**The density and mean nearest-neighbour distance of crystals of space group Cmmm**

For 11 crystals of space group Cmmm we compute the density and mean nearest-neighbour distance with r2SCAN, using the unnamed code, and collect the results in the table below. The formula of each crystal fixes its mean atomic mass, so this column is not a computed result.

```json
[
  {"crystal": "CuPt3", "density (g/cm³)": 18.6, "mean nearest-neighbour distance (Å)": 2.7228, "mean atomic mass (u)": 162.20},
  {"crystal": "TaCo2Mo", "density (g/cm³)": 12.4, "mean nearest-neighbour distance (Å)": 2.6360, "mean atomic mass (u)": 98.69},
  {"crystal": "RuWO4", "density (g/cm³)": 8.9, "mean nearest-neighbour distance (Å)": 1.9559, "mean atomic mass (u)": 58.15},
  {"crystal": "ZrSn2Pb3O9", "density (g/cm³)": 8.7, "mean nearest-neighbour distance (Å)": 2.1732, "mean atomic mass (u)": 72.95},
  {"crystal": "NaLaHf2O6", "density (g/cm³)": 7.6, "mean nearest-neighbour distance (Å)": 2.1686, "mean atomic mass (u)": 61.49},
  {"crystal": "Ba3Zr2SnO9", "density (g/cm³)": 6.5, "mean nearest-neighbour distance (Å)": 2.2511, "mean atomic mass (u)": 57.14},
  {"crystal": "Ba3Ti2SnO9", "density (g/cm³)": 6.5, "mean nearest-neighbour distance (Å)": 2.1544, "mean atomic mass (u)": 51.36},
  {"crystal": "Ba2Cu3O5", "density (g/cm³)": 6.1, "mean nearest-neighbour distance (Å)": 2.0764, "mean atomic mass (u)": 54.53},
  {"crystal": "Sr2Cu3O5", "density (g/cm³)": 5.6, "mean nearest-neighbour distance (Å)": 2.0470, "mean atomic mass (u)": 44.59},
  {"crystal": "Sc4GaInN6", "density (g/cm³)": 5.5, "mean nearest-neighbour distance (Å)": 2.2022, "mean atomic mass (u)": 37.37},
  {"crystal": "TiNbMn2O8", "density (g/cm³)": 5.0, "mean nearest-neighbour distance (Å)": 1.9313, "mean atomic mass (u)": 31.55}
]
```

CuPt3 shows the highest density in the table (18.6 g/cm³), while TiNbMn2O8 shows the lowest (5.0 g/cm³). Crystals with a higher mean atomic mass mostly have a higher density as well.

Compare ZrSn2Pb3O9 with RuWO4. The mean atomic mass of ZrSn2Pb3O9 is higher (72.95 u against 58.15 u), while its density is lower (8.7 g/cm³ against 8.9 g/cm³). A mean density of 6.9 g/cm³ characterizes the 8 crystals that contain oxygen, compared with 12.2 g/cm³ for the others.